We calculated the transverse speed of sound, shear modulus and mean nearest-neighbour distance of 8 crystals of three elements with PET-OMat-S in UPET 0.3.1. The table gives the values.

```
crystal      structure  transverse speed of sound (km/s)  shear modulus (GPa)  mean nearest-neighbour distance (Å)
BaSrSi    half-Heusler                             1.874                   12                               3.3944
SrAlGa3          I-4m2                             1.875                   17                               2.7718
SiGe4C              Cm                             2.695                   34                               2.1794
Ir3TeSe5            Cm                             2.151                   45                               2.5162
InNiCu2         P4/mmm                             2.227                   45                               2.6486
Fe6CoPt           Amm2                             2.772                   76                               2.4880
TiNbAl6           C2/m                             4.661                   86                               2.7105
ScAlO3             R3c                             4.951                   97                               1.9277
```

Across the table, the transverse speed of sound was generally lower for crystals whose mean nearest-neighbour distance was larger. Against this tendency, TiNbAl6 had a larger mean nearest-neighbour distance than SiGe4C (2.7105 Å against 2.1794 Å) but a transverse speed of sound that was higher (4.661 km/s against 2.695 km/s). The mean nearest-neighbour distance ranged from 1.9277 Å for ScAlO3 to 3.3944 Å for BaSrSi, so these two crystals had the smallest and the largest mean nearest-neighbour distance in the set.